**Calculated net spin moments per atom for crystals with the spinel structure that contain oxygen**

For 7 crystals with the spinel structure that contain oxygen I calculated the net spin moments per atom with PBE in VASP 6.6.1. The results are in the table that follows. Before these calculations, all structures had been relaxed with PBEsol. Mean atomic mass is fixed by the formula, so it is not a result of these calculations.

| crystal | mean atomic mass (u) | net moment per atom (μB) |
|---|---|---|
| CuRh2O4 | 47.62 | 0.11 |
| MnCr2O4 | 31.85 | 0.14 |
| CdNi2O4 | 41.97 | 0.29 |
| Cr2FeO4 | 31.98 | 0.29 |
| Co2NiO4 | 34.37 | 0.29 |
| Cr2NiO4 | 32.38 | 0.57 |
| Cr2CuO4 | 33.08 | 0.71 |

I see no clear relation between net spin moment per atom and mean atomic mass in this table. The 4 crystals that contain chromium have a mean net spin moment per atom of 0.43 μB. For the others the mean is 0.23 μB.